## Calculated defect formation energy and gap between filled and empty levels for point defects in crystals that contain selenium

The table lists 9 point defects in crystals that contain selenium. For each one it gives the defect formation energy and gap between filled and empty levels. All values were calculated with PBEsol in Quantum ESPRESSO 7.5.

| crystal | crystal structure | defect | defect formation energy (eV) | gap between filled and empty levels (eV) |
|---|---|---|---|---|
| Mg3HgSeS3 | Pm | Hg vacancy, cell of 31 atoms | 2.2 | 1.354 |
| Mg6Te4SeS | C2/m | S interstitial, cell of 37 atoms | 0.4 | 0.764 |
| Cd6TeSe5 | R3 | Se-on-Cd antisite (site 3 of 4), cell of 24 atoms | 2.6 | 0.699 |
| Mg3TeSe2 | P-3m1 | Se-on-Te antisite, cell of 54 atoms | -0.9 | 0.550 |
| Ga2Tl2Te3Se | Fmm2 | Te vacancy (site 2 of 2), cell of 31 atoms | 1.9 | 0.232 |
| ZnGeSeC | I2_12_12_1 | Cu interstitial, cell of 33 atoms | 1.8 | 0.000 |
| NaPdPSe4 | I4/mcm | P interstitial, cell of 29 atoms | 1.0 | 0.000 |
| ZnCdHgSe3 | Imm2 | Cd vacancy, cell of 29 atoms | 2.9 | 0.000 |
| PdSeS | P2_12_12_1 | Se-on-S antisite, cell of 24 atoms | 0.1 | 0.000 |

Gap between filled and empty levels and defect formation energy seem unrelated in this set of crystals. Neither follows the other in a clear way. Group the crystals by whether they contain magnesium. The 3 that do have a mean gap between filled and empty levels of 0.889 eV. Those that do not have a mean of 0.155 eV.